**Volume per atom and formation energy of crystals of space group C2/m**

This table gives volume per atom and formation energy for 12 crystals of space group C2/m. Calculations done in VASP 6.6.1 at the PBEsol level. Mean atomic mass here is a formula value, not an output of the runs.

```
crystal     volume per atom (Å³)  formation energy (eV/atom)  mean atomic mass (u)
TaNbSe5                    27.60                       −0.38                    96
FeAu3                      15.84                        0.13                   162
AlGaSe3                    22.48                       −0.57                    67
GaSbO4                     12.56                       −1.60                    43
SnPb4Te3S2                 29.87                       −0.38                   139
Ni3Ag2Sn2                  16.65                        0.04                    90
La4InCuO8                  14.70                       −2.68                    62
YGaInAs3                   21.97                       −0.40                    83
NaCrO2                     10.00                       −1.96                    27
NaTlSb2S4                  23.83                       −0.51                    75
Ta4MoC5                    10.83                       −0.53                    88
Pb5Te4S                    31.64                       −0.41                   158
```

Largest value of formation energy is for FeAu3 (0.13 eV/atom). Smallest is for La4InCuO8 (−2.68 eV/atom). Where the formation energy is higher, the mean atomic mass is mostly higher as well. Ni3Ag2Sn2 is an exception with respect to Pb5Te4S. Its formation energy is higher (0.04 eV/atom against −0.41 eV/atom), but its mean atomic mass is lower (90 u against 158 u).